In this section I turn to 9 crystals of space group Pmn2_1. Their shear modulus, minimum optical phonon frequency and lattice parameter a, as listed below, come from calculations with PET-MAD-S 1.6+D3(BJ) that I carried out in UPET.

```json
[
  {"crystal": "Sb2SeSI2", "shear modulus (GPa)": 11.1, "min. optical phonon at Γ (cm⁻¹)": 26.6, "a (Å)": 4.12},
  {"crystal": "Sn2BrN", "shear modulus (GPa)": 21.9, "min. optical phonon at Γ (cm⁻¹)": 49.6, "a (Å)": 3.58},
  {"crystal": "RuAsP", "shear modulus (GPa)": 123.9, "min. optical phonon at Γ (cm⁻¹)": 128.2, "a (Å)": 2.92},
  {"crystal": "NbIrS", "shear modulus (GPa)": 63.6, "min. optical phonon at Γ (cm⁻¹)": 103.8, "a (Å)": 3.99},
  {"crystal": "WMoSe3S", "shear modulus (GPa)": 33.1, "min. optical phonon at Γ (cm⁻¹)": 21.5, "a (Å)": 3.27},
  {"crystal": "MoTeSe", "shear modulus (GPa)": 16.8, "min. optical phonon at Γ (cm⁻¹)": 12.4, "a (Å)": 3.35},
  {"crystal": "WMoTe2Se2", "shear modulus (GPa)": 24.8, "min. optical phonon at Γ (cm⁻¹)": 17.2, "a (Å)": 3.37},
  {"crystal": "IrPS", "shear modulus (GPa)": 112.5, "min. optical phonon at Γ (cm⁻¹)": 127.0, "a (Å)": 3.60},
  {"crystal": "NbIr2BiS8", "shear modulus (GPa)": 20.6, "min. optical phonon at Γ (cm⁻¹)": 20.4, "a (Å)": 3.54}
]
```

No crystal in the table exceeds RuAsP in minimum optical phonon frequency (128.2 cm⁻¹), and none falls below MoTeSe (12.4 cm⁻¹). I find that minimum optical phonon frequency and shear modulus tend to rise together: where the minimum optical phonon frequency is higher, the shear modulus is usually higher as well. A counterexample: Sb2SeSI2 (minimum optical phonon frequency 26.6 cm⁻¹, shear modulus 11.1 GPa) and WMoTe2Se2 (minimum optical phonon frequency 17.2 cm⁻¹, shear modulus 24.8 GPa). The minimum optical phonon frequency of Sb2SeSI2 is higher, yet its shear modulus is lower. Sn2BrN and WMoSe3S also run against the tendency: the minimum optical phonon frequency is 49.6 cm⁻¹ for Sn2BrN and 21.5 cm⁻¹ for WMoSe3S, yet the shear modulus is 21.9 GPa for Sn2BrN and 33.1 GPa for WMoSe3S, so the shear modulus of Sn2BrN is lower. Among the crystals that contain selenium, of which there are 4, the minimum optical phonon frequency averages 19.4 cm⁻¹, while among the rest it averages 85.8 cm⁻¹.